**Listing of ionisation energy and minimum direct gap for films that contain lanthanum**

We calculate ionisation energy and minimum direct gap for 8 films that contain lanthanum with WC, using SIESTA 5.4.2, and list them below. These calculations use structures relaxed earlier with PBE.

| crystal | crystal structure | film | ionisation energy (eV) | minimum direct gap (eV) |
|---|---|---|---|---|
| LaSi(010) | Pnma | 4.0 Å | 2.169 | 0.33 |
| LaCuO2(10-10) | R-3m | 6.7 Å | 3.997 | 0.42 |
| La2YSc3In3N9(010) | – | 7 Å, La at the surface | 3.239 | 1.35 |
| LaNbSi2O8(100) | I-4m2 | 10.4 Å | 6.905 | 2.39 |
| La2LuYO6(11-20) | P3m1 | 3.8 Å | 4.152 | 3.20 |
| LaYO3(11-20) | P3m1 | 3.8 Å | 4.283 | 3.63 |
| LaAlO3(100) | I4/mcm | 10.8 Å | 6.124 | 3.68 |
| LaClO(100) | P4/nmm | 4.1 Å | 7.000 | 4.74 |

Sorting by ionisation energy roughly sorts by minimum direct gap too: the higher the ionisation energy, the larger the minimum direct gap, on the whole. Exceptions exist, among them LaNbSi2O8(100) and LaYO3(11-20). The ionisation energy of LaNbSi2O8(100) is higher (6.905 eV versus 4.283 eV), while its minimum direct gap is smaller (2.39 eV versus 3.63 eV). The minimum direct gap of LaNbSi2O8(100), 2.39 eV, differs clearly from that of LaClO(100), 4.74 eV, although their ionisation energies are close (6.905 eV and 7.000 eV). Of all entries, LaClO(100) has the largest minimum direct gap, 4.74 eV, and LaSi(010) the smallest, 0.33 eV.